**The density, density of states near the Fermi level and mean nearest-neighbour distance of crystals that contain nickel**

For 16 crystals that contain nickel, we calculated the density, density of states near the Fermi level and mean nearest-neighbour distance with r2SCAN, using the unnamed plane-wave code, and gathered the results in the table.

```
crystal,structure,density (g/cm³),DOS within 0.2 eV of the Fermi level (states/eV per atom),mean nearest-neighbour distance (Å)
CaZnNiP2,I-4m2,4.594,0.5,2.4914
Al2Ni,P2_1/m,4.700,0.4,2.4745
CoNi2Mo2Si4,P3m1,6.404,0.4,2.3319
TaNiSi4,R-3m,6.614,0.4,2.3487
CoNi3Si4,R3,6.616,0.2,2.3242
Ti3Ni3SiGe2,P-6,6.754,0.6,2.4160
LaCdNiSi,Cmmm,6.847,0.6,2.5770
LaNiSnH2,P6_3/mmc,7.129,0.3,1.9794
MnGaNi2,Heusler,8.376,0.7,2.4979
In2Ni3Ag,P6/mmm,8.523,0.8,2.5995
Ni3PtSi2Ge2,Pm,8.857,0.3,2.3285
ThNi2P2,P4/nmm,9.044,0.4,2.4540
CrNi4,I4/m,9.082,1.2,2.4383
AlTlNi6N2,P4/mmm,9.211,0.5,2.0508
NiCuRu2,P3m1,10.756,1.0,2.5222
Ni4W,I4/m,12.244,0.9,2.5087
```

In2Ni3Ag has the largest mean nearest-neighbour distance in the table, at 2.5995 Å, and LaNiSnH2 the smallest, at 1.9794 Å. A higher density of states near the Fermi level mostly comes with a larger mean nearest-neighbour distance.

CrNi4 and LaCdNiSi go against this trend. CrNi4 has the higher density of states near the Fermi level (1.2 states/eV per atom against 0.6 states/eV per atom), yet its mean nearest-neighbour distance is smaller, at 2.4383 Å against 2.5770 Å. The same thing happens with Ti3Ni3SiGe2 and Al2Ni. With 0.6 states/eV per atom, Ti3Ni3SiGe2 has the higher density of states near the Fermi level of the two (Al2Ni has 0.4 states/eV per atom), and still its mean nearest-neighbour distance is smaller, at 2.4160 Å against 2.4745 Å for Al2Ni.